Calculated formation energy, volume per atom and band gap of crystals that contain indium

Calculations with PBEsol, performed in VASP, provide the formation energy, volume per atom and band gap of 8 crystals that contain indium, which are shown in the table. The mean atomic mass is derived from the composition given by the formula, not from any calculation.

| crystal | formation energy (eV/atom) | volume per atom (Å³) | mean atomic mass (u) | band gap (eV) |
|---|---|---|---|---|
| In2Ag9Au (P4/mmm) | −0.060 | 17.38 | 116.45 | 0.000 |
| In2BAsP2 (P3m1) | 0.156 | 21.45 | 62.89 | 0.000 |
| MgIn2As (Cm) | −0.138 | 23.95 | 82.22 | 0.000 |
| Ga3In2TlSb6 (Pmm2) | −0.037 | 31.84 | 114.48 | 0.000 |
| Al2Ga3In3As8 (Pm) | −0.277 | 24.69 | 75.44 | 0.220 |
| GaIn3P4 (Amm2) | −0.230 | 24.02 | 67.26 | 0.542 |
| Sc3Al2InN6 (P1) | −1.368 | 10.54 | 32.31 | 1.293 |
| Mg4GaInAg2S8 (Amm2) | −0.944 | 22.41 | 47.12 | 1.839 |

Averaged over the 3 crystals that contain arsenic, the band gap is 0.073 eV. For the remaining crystals the mean is 0.735 eV. A higher formation energy usually goes together with a smaller band gap in this table. The comparison of GaIn3P4 with Al2Ga3In3As8 runs against this pattern. Although GaIn3P4 has a higher formation energy (−0.230 eV/atom versus −0.277 eV/atom), its band gap of 0.542 eV is larger than that of Al2Ga3In3As8 (0.220 eV).

Measured band gaps are usually larger than those calculated with PBEsol.